This table lists the band gaps of 14 crystals of three elements. The values were calculated with HSE06@PBE in GPAW 26.7.0. The structures used here come from an earlier relaxation with LDA. The mean atomic mass follows from the formula alone. No calculation was needed for it.

| crystal | structure | band gap (eV) | mean atomic mass (u) |
|---|---|---|---|
| Tl2ICl | R-3m | 2.158 | 143 |
| BiSeBr | Pnma | 2.055 | 123 |
| Al2InSb3 | I-4m2 | 1.605 | 89 |
| Lu2CdS4 | spinel | 2.088 | 84 |
| ZrHfS4 | Pmmn | 1.673 | 66 |
| ZrWO5 | Cc | 3.936 | 51 |
| TaNbO5 | Pmn2_1 | 3.927 | 51 |
| AlGa3P4 | Cm | 2.202 | 45 |
| CaSnO3 | cubic perovskite | 3.944 | 41 |
| Sr2CaF6 | P-3m1 | 9.339 | 37 |
| MgGeN2 | Pna2_1 | 4.300 | 31 |
| Li7TaS6 | R3 | 2.333 | 30 |
| ZrSi3O8 | R3m | 6.155 | 25 |
| Al3GaO6 | R3 | 7.057 | 25 |

In most cases, a higher mean atomic mass goes with a smaller band gap. One exception can be seen when Tl2ICl is compared with ZrHfS4. Tl2ICl has the higher mean atomic mass, 143 u against 66 u. But its band gap is larger, 2.158 eV against 1.673 eV. A mean band gap of 2.031 eV is found for the 3 crystals that contain sulfur. The remaining crystals give a mean of 4.243 eV. Sr2CaF6 has a band gap of 9.339 eV. This is the largest band gap in the table. Al2InSb3 has the smallest band gap, at 1.605 eV.